### Calculated values: mean nearest-neighbour distance, ionisation energy and electron affinity of films with (001) faces

The following table gives calculated mean nearest-neighbour distance, ionisation energy and electron affinity for 6 films with (001) faces. The calculations used PBE+D3 as implemented in CP2K 2026.2.

| crystal | crystal structure | film | mean nearest-neighbour distance (Å) | ionisation energy (eV) | electron affinity (eV) |
|---|---|---|---|---|---|
| KI(001) | – | 10 Å, K at the surface | 3.50 | 5.771 | 1.72 |
| SnO2(001) | Pa-3 | 10.2 Å | 2.07 | 7.526 | 7.14 |
| Rb2KI3(001) | – | 10 Å, Rb at the surface | 3.50 | 5.472 | 1.44 |
| Cs2KI3(001) | – | 10 Å, Cs at the surface | 3.52 | 4.193 | 0.74 |
| CaSe(001) | rock salt | 14.7 Å | 2.94 | 4.880 | 2.54 |
| KF(001) | rock salt | 8.1 Å | 2.69 | 5.906 | 0.68 |

Among the crystals listed, Cs2KI3(001) has the largest mean nearest-neighbour distance, at 3.52 Å, and SnO2(001) the smallest mean nearest-neighbour distance, at 2.07 Å. On the whole, the mean nearest-neighbour distance falls as the ionisation energy rises, though the trend admits exceptions. KI(001) has a higher ionisation energy than CaSe(001) (5.771 eV against 4.880 eV), yet its mean nearest-neighbour distance is larger, at 3.50 Å against 2.94 Å.